Values of density and mean nearest-neighbour distance for crystals of two elements

Calculations with SOGGA, performed in VASP 6.6.1, provide the density and mean nearest-neighbour distance of the 8 crystals of two elements shown below.

| crystal | density (g/cm³) | mean nearest-neighbour distance (Å) |
|---|---|---|
| SiC (R3m) | 3.233 | 1.88 |
| TiO2 (I4_1/amd) | 3.914 | 1.93 |
| Al2O3 (R-3c) | 3.967 | 1.86 |
| CdSe (zinc blende) | 5.688 | 2.63 |
| MnSe (NiAs type) | 6.592 | 2.57 |
| PtS (P4_2/mmc) | 10.426 | 2.30 |
| VRu3 (Cu3Au type) | 11.168 | 2.65 |
| LiPt8 (I4/mmm) | 20.114 | 2.68 |

In most cases, a crystal with a higher density than another also has the larger mean nearest-neighbour distance of the two. Compared with CdSe, PtS has a higher density (10.426 g/cm³ versus 5.688 g/cm³) but a smaller mean nearest-neighbour distance (2.30 Å versus 2.63 Å), contrary to the general pattern. The largest mean nearest-neighbour distance belongs to LiPt8 (2.68 Å), the smallest to Al2O3 (1.86 Å).